The table lists maximum atomic spin moment and density of states near the Fermi level for 7 crystals of space group P6_3/mmc, calculated with LDA in GPAW 26.7.0. Geometries come from an earlier relaxation with r2SCAN. The mean atomic mass is given by the formula rather than calculated.

```
crystal,max. spin moment of an atom (μB),mean atomic mass (u),DOS within 0.2 eV of the Fermi level (states/eV per atom)
Mn3Ge,2.1,59.36,1.567
RbFeCl3,3.4,49.53,1.167
CoCu3,1.3,62.39,1.170
CsCoCl3,2.4,59.64,0.941
InCo2,1.5,77.56,2.048
Co2Sn,1.0,78.86,1.779
CoNi3,1.7,58.75,1.567
```

Crystals with a larger maximum atomic spin moment tend to have a lower mean atomic mass. An exception: CsCoCl3 has a larger maximum atomic spin moment than CoNi3 (2.4 μB against 1.7 μB), yet its mean atomic mass is higher (59.64 u against 58.75 u). Of all entries, RbFeCl3 reaches the largest maximum atomic spin moment, 3.4 μB, while Co2Sn has the smallest maximum atomic spin moment, 1.0 μB.